For 9 crystals of space group Pmm2 that contain oxygen, the band gaps were computed at the rVV10 level with VASP. The table gives the results. The mean atomic mass is not a result of the calculations. It follows directly from the formula.

```
crystal    mean atomic mass (u)  band gap (eV)
MnAlCl2O2                 30.80           0.00
TiCrCl2O2                 33.79           0.00
Ca2NbBiO6                 47.80           1.44
TiCrBr2O2                 48.61           0.00
Sr2NbBiO6                 57.31           1.40
Ba2NbBiO6                 67.25           1.41
TaSn2BiO6                 72.33           1.49
NbPb2SbO6                 72.51           0.63
LaNbPb2O6                 74.22           1.70
```

As the mean atomic mass grows, the band gap tends to grow with it, though not in every case. Compare NbPb2SbO6 and Ca2NbBiO6: the mean atomic mass is 72.51 u for NbPb2SbO6 and 47.80 u for Ca2NbBiO6, while the band gap is 0.63 eV and 1.44 eV. Against the tendency, the band gap of NbPb2SbO6 is smaller. A similar mean atomic mass does not guarantee a similar band gap. Ca2NbBiO6 and TiCrBr2O2 have mean atomic masses of 47.80 u and 48.61 u but band gaps of 1.44 eV and 0.00 eV. The band gap does not vary monotonically in the series Ca2NbBiO6 1.44 eV, Sr2NbBiO6 1.40 eV, Ba2NbBiO6 1.41 eV, in which only one element changes down a group. Among the 4 crystals that contain bismuth, the band gap averages 1.44 eV. Outside this group the average is 0.47 eV.

These results say nothing about whether every crystal here can be made. Some of them exist only on paper.